**Computed band gap, density and volume per atom for a set of crystals that contain caesium**

Using VASP 6.6.1 with PBE, we calculated the band gap, density and volume per atom of 8 crystals that contain caesium. The table summarizes the values. Unlike the other columns, the mean atomic mass comes from the formula alone, not from the calculations.

| crystal | band gap (eV) | mean atomic mass (u) | density (g/cm³) | volume per atom (Å³) |
|---|---|---|---|---|
| CsLaBi (I4/mmm) | 0.0 | 160 | 5.6 | 47.3 |
| CsPb4As3 (P4/mmm) | 0.0 | 148 | 6.7 | 36.6 |
| CsY2AsC (P4mm) | 0.4 | 80 | 3.7 | 35.3 |
| CsZr2P2 (I4/mmm) | 0.0 | 75 | 4.0 | 31.2 |
| Cs2BaSi4 (Ima2) | 1.2 | 74 | 3.4 | 36.2 |
| CsTiSeO (Pmm2) | 0.0 | 69 | 4.2 | 27.6 |
| CsGeCl3 (cubic perovskite) | 1.1 | 62 | 3.4 | 30.4 |
| CsSnF3 (cubic perovskite) | 1.7 | 62 | 4.6 | 22.1 |

The mean atomic mass of CsZr2P2 (75 u) is close to that of Cs2BaSi4 (74 u), but the band gap is clearly different, at 0.0 eV against 1.2 eV. In most cases, a higher mean atomic mass goes together with a smaller band gap. One exception: CsY2AsC has a higher mean atomic mass than CsTiSeO (80 u against 69 u), while the band gap of CsY2AsC is larger (0.4 eV against 0.0 eV).